The elastic constant C11, Young's modulus and elastic constant C33 in this table came from PET-OMat-S calculations run in UPET, one for each of the 18 crystals that contain zinc.

| crystal | C11 (GPa) | Young's modulus (GPa) | C33 (GPa) |
|---|---|---|---|
| ZnBe6Ni (R-3m) | 281 | 153.4 | 297.4 |
| NbZn2Fe (P4/mmm) | 199 | 136.2 | 158.8 |
| Zn5NiO6 (P3m1) | 179 | 94.3 | 176.3 |
| Mg3ZnC4N8 (R-3m) | 129 | 79.3 | 353.2 |
| La2Zn6Sn3 (P-62m) | 101 | 74.8 | 89.5 |
| Zn8Te3SeS4 (P3m1) | 90 | 64.8 | 108.2 |
| Zn6Te2Se3S (P3m1) | 90 | 64.4 | 99.2 |
| Zn2TeSe (I-42d) | 68 | 60.8 | 67.5 |
| Zn3HgSe4 (P-4m2) | 88 | 60.7 | 72.1 |
| ZnInAsTe (R3m) | 81 | 59.2 | 86.5 |
| ZnCd2SeS2 (P3m1) | 80 | 52.6 | 98.8 |
| ZnAu5 (R32) | 146 | 49.7 | 169.6 |
| Zn5FeTe6 (P3m1) | 67 | 48.0 | 85.4 |
| Zn2HgTe3 (I-4m2) | 68 | 47.7 | 53.5 |
| ZnAu2GeTe4 (I-4) | 60 | 46.6 | 56.4 |
| ZnCd5Se4S2 (P3m1) | 71 | 46.5 | 85.1 |
| Li2ZnAg4Pb (R-3m) | 93 | 41.3 | 94.5 |
| Zn5Te4S (I4/mmm) | 67 | 25.4 | 25.3 |

As a tendency rather than a strict rule, the crystals with the higher elastic constants C11 also had the higher Young's moduli. Take Li2ZnAg4Pb and Zn2TeSe. Li2ZnAg4Pb had a higher elastic constant C11 (93 GPa vs. 68 GPa) but a lower Young's modulus (41.3 GPa vs. 60.8 GPa), which went against the trend. Looking down the Young's modulus column, ZnBe6Ni came out on top with 153.4 GPa, while Zn5Te4S was at the other end with 25.4 GPa.